Here are the effective hole mass, band gap and effective electron mass of 7 crystals of space group R3m. None of these values is taken from experiment: each comes from my own optB86b-vdW calculation in VASP 6.6.1. The structures used here had already been relaxed with PBEsol.

```
crystal    hole mass (mₑ)  band gap (eV)  electron mass (mₑ)
BaCaTi2O6           1.229            2.3                0.99
ScInN2              0.940            1.3                0.21
InAlN2              0.357            0.9                0.14
CdPbSeS             0.474            0.5                0.21
Si3SnO8             2.198            3.2                0.73
CsGeI3              0.151            0.8                0.24
VGaC2               0.837            0.5                0.56
```

In most cases, the crystal with the larger effective hole mass also has the larger band gap. Not every pair follows this. For VGaC2 the effective hole mass is 0.837 mₑ and for InAlN2 it is 0.357 mₑ, so VGaC2 has the larger effective hole mass, yet the band gap of VGaC2, 0.5 eV, is smaller than that of InAlN2, 0.9 eV. Among these crystals, the effective hole mass of Si3SnO8 is largest, at 2.198 mₑ, while that of CsGeI3 is smallest, at 0.151 mₑ.